Calculations with PET-OMat-S+D3(BJ) in UPET 0.3.1 were performed for 9 crystals of three elements, and the resulting volume per atom, formation energy and minimum optical phonon frequency are collected in the table below.

| crystal | volume per atom (Å³) | formation energy (eV/atom) | min. optical phonon at Γ (cm⁻¹) |
|---|---|---|---|
| Sc5AlN6 (P4/mmm) | 10.82 | -1.9550 | -67 |
| In3BN4 (Cmc2_1) | 12.42 | -0.0720 | 74 |
| ScInN2 (P-4m2) | 15.03 | -0.8905 | 155 |
| WMoSe4 (P-6m2) | 19.89 | -0.6201 | 24 |
| Ga2SeS (P-6m2) | 22.99 | -0.6294 | 20 |
| MnCdS2 (Cm) | 23.08 | -0.6772 | 43 |
| MgAl2Se4 (R-3m) | 23.81 | -0.9364 | 41 |
| In4As3P (P-43m) | 27.82 | -0.1669 | 48 |
| Ba2PI (R-3m) | 39.63 | -1.5691 | 57 |

In this set of crystals, the minimum optical phonon frequency shows no clear dependence on the volume per atom. Ba2PI is found to have the largest volume per atom in the table (39.63 Å³), while Sc5AlN6 has the smallest (10.82 Å³). The 3 crystals that contain nitrogen have a mean volume per atom of 12.76 Å³, the others one of 26.20 Å³.

A negative entry in the phonon frequency table stands for an imaginary frequency. Where one occurs, the structure is regarded as not stable in this form.